Fermi velocity and density of states near the Fermi level for crystals of two elements

We calculated the Fermi velocity and density of states near the Fermi level of 14 crystals of two elements at the AM05 level with Elk 10.4.9. The values are listed in the table below. Structural relaxation had been carried out with r2SCAN before the present calculations. We note that the mean atomic mass follows from the composition and was not computed.

```
crystal  structure  mean Fermi velocity (×10⁵ m/s)  mean atomic mass (u)  DOS within 0.2 eV of the Fermi level (states/eV per atom)
LaTe      wurtzite                             1.6                 133.3                                                      2.026
SnTe     NiAs type                             5.8                 123.2                                                      0.175
SnTe     CsCl type                             7.5                 123.2                                                      0.676
AlW           Cmmm                             6.9                 105.4                                                      0.456
In2Cu       P4/mmm                            11.5                  97.7                                                      0.350
In2Co       P4/mmm                             4.7                  96.2                                                      0.688
ScCd     CsCl type                             3.1                  78.7                                                      1.110
SrGa2       P6/mmm                             5.4                  75.7                                                      0.443
TaB2        P6/mmm                             8.8                  67.5                                                      0.332
GaCu2       I4/mmm                            10.6                  65.6                                                      0.252
V2Ga        I4/mmm                             2.6                  57.2                                                      0.932
MgZn     CsCl type                            12.9                  44.8                                                      0.317
V2Al        I4/mmm                             2.8                  43.0                                                      0.932
TiS      NiAs type                             2.7                  40.0                                                      0.647
```

Crystals with a higher density of states near the Fermi level generally have a lower Fermi velocity, although the trend is not without exceptions. A comparison of In2Cu and SnTe (NiAs type) runs against this tendency. In2Cu has the higher density of states near the Fermi level of the two (0.350 states/eV per atom against 0.175 states/eV per atom), while its Fermi velocity (11.5 ×10⁵ m/s) is higher than that of SnTe (NiAs type) (5.8 ×10⁵ m/s). SnTe (CsCl type) and SrGa2 also run counter to the trend: although the density of states near the Fermi level of SnTe (CsCl type) is higher (0.676 states/eV per atom compared with 0.443 states/eV per atom), its Fermi velocity, at 7.5 ×10⁵ m/s, is higher than that of SrGa2, at 5.4 ×10⁵ m/s. The Fermi velocity ranges from 1.6 ×10⁵ m/s for LaTe to 12.9 ×10⁵ m/s for MgZn.